Table of mean nearest-neighbour distance and elastic constant C44, crystals of space group P-6m2

The table below lists mean nearest-neighbour distance and elastic constant C44 for 15 crystals of space group P-6m2, calculated with PET-MAD-S 1.6 in UPET 0.3.1.

```
crystal,mean nearest-neighbour distance (Å),C44 (GPa)
Ta2Nb3N5,2.2230,210.6
Hf2Mo2CN3,2.2225,195.5
TiMo3N4,2.1372,194.2
Sc2TaNbN4,2.2035,184.2
ZrTaN2,2.2253,176.4
Ta2NbCN2,2.2224,150.1
HfMo3N4,2.1668,137.1
TaMoC2,2.2121,122.7
W2MoN3,2.1670,80.5
MgTi4InC2,2.3513,62.6
CuPd2Sb,2.6238,43.8
NbVRuC,2.2336,32.4
Sr2Y2P2C,2.7633,20.2
Ba2Ag2SeC,2.7500,17.1
Al4P2S3,2.4026,14.7
```

Crystals with a higher elastic constant C44 tend to have a smaller mean nearest-neighbour distance, though not without exceptions. Compare Ta2Nb3N5 with HfMo3N4: elastic constant C44 210.6 GPa against 137.1 GPa, so Ta2Nb3N5 has the higher elastic constant C44. Its mean nearest-neighbour distance, 2.2230 Å, is still larger than the 2.1668 Å of HfMo3N4. Mean nearest-neighbour distance ranges from 2.1372 Å for TiMo3N4 to 2.7633 Å for Sr2Y2P2C.